For 12 crystals that contain niobium, mean nearest-neighbour distance, density and density of states near the Fermi level were calculated with VASP 6.6.1 at the r2SCAN level, and the results are collected below. Unlike the other columns, the mean atomic mass comes from the formula and not from the calculations.

\begin{tabular}{lrrrrr}
\hline
crystal & structure & mean nearest-neighbour distance (Å) & mean atomic mass (u) & density (g/cm³) & DOS within 0.2 eV of the Fermi level (states/eV per atom) \\
\hline
Ta2NbIr & Heusler & 2.789 & 161.8 & 16.08 & 0.38 \\
NbSiBi & P4/nmm & 2.744 & 110.0 & 9.33 & 0.27 \\
NbGe2Sb & R3m & 2.645 & 90.0 & 7.21 & 0.57 \\
NbW2CN2 & P-6m2 & 2.193 & 83.4 & 13.19 & 0.28 \\
Hf2Nb2CN3 & Pm & 2.200 & 74.6 & 10.88 & 0.25 \\
Nb2Cd3P4 & P-43m & 2.510 & 71.9 & 5.40 & 0.63 \\
HfNb2CrC4 & R3m & 2.205 & 58.0 & 8.76 & 0.26 \\
Zr2Nb3C2N3 & I4mm & 2.231 & 52.7 & 7.48 & 0.35 \\
Nb2CoNi2Si4 & P3m1 & 2.350 & 52.7 & 6.05 & 0.55 \\
NbSiP & P4/nmm & 2.551 & 50.7 & 5.55 & 0.22 \\
SrCaNb2O6 & I-42m & 2.134 & 41.0 & 5.33 & 0.28 \\
NbSi3C4 & Cmmm & 2.042 & 28.2 & 5.07 & 0.19 \\
\hline
\end{tabular}

Among these crystals, Ta2NbIr has the largest mean nearest-neighbour distance (2.789 Å) and NbSi3C4 the smallest (2.042 Å). Where the mean nearest-neighbour distance is larger, the mean atomic mass is usually higher too. Against this trend, NbSiP has a larger mean nearest-neighbour distance than NbW2CN2 (2.551 Å and 2.193 Å), but its mean atomic mass of 50.7 u is lower than the 83.4 u of NbW2CN2.